Listed here are 13 crystals that contain selenium with their Young's modulus, minimum optical phonon frequency, Poisson's ratio and Debye temperature, as calculated with MACE-MPA-0 in MACE 0.3.16.

```
crystal	Young's modulus (GPa)	min. optical phonon at Γ (cm⁻¹)	Poisson's ratio	elastic Debye temperature (K)
LaYSe3 (P3m1)	35.13	57.4	0.390	169
EuTlSeS (R3m)	35.29	43.0	0.306	154
TiNbTe2Se2 (Pm)	35.59	74.6	0.194	178
Mg3Hg2Se5 (I-4m2)	41.22	15.4	0.333	191
Mg2CdSe2S (Imm2)	44.41	55.0	0.344	239
Ca2YInSe5 (Cmc2_1)	45.47	33.6	0.292	215
Al2Ag2SeS3 (C2)	46.30	33.2	0.362	242
Sn4TeSeS2 (C2/m)	49.73	-37.0	0.325	202
Sr2YInSe5 (Cmc2_1)	50.67	38.5	0.260	217
MnCrSe2 (Imm2)	64.48	79.3	0.310	258
CdCu2SiSeS3 (Cm)	64.79	53.1	0.334	284
BeSeO4 (I-4)	67.53	168.0	0.165	420
Ge2SeS3 (Imm2)	73.38	77.1	0.287	312
```

The Young's modulus ranges from 35.13 GPa for LaYSe3 to 73.38 GPa for Ge2SeS3. A higher Young's modulus mostly goes with a higher Debye temperature in this table. Compare Sn4TeSeS2 and Mg2CdSe2S. Although the Young's modulus of Sn4TeSeS2 (49.73 GPa) is higher than that of Mg2CdSe2S (44.41 GPa), the Debye temperature of Sn4TeSeS2 (202 K) is lower than that of Mg2CdSe2S (239 K). The phonon frequencies below follow the usual convention: an imaginary frequency is printed as a negative number. A single negative value is enough to show that this form of the structure is not stable.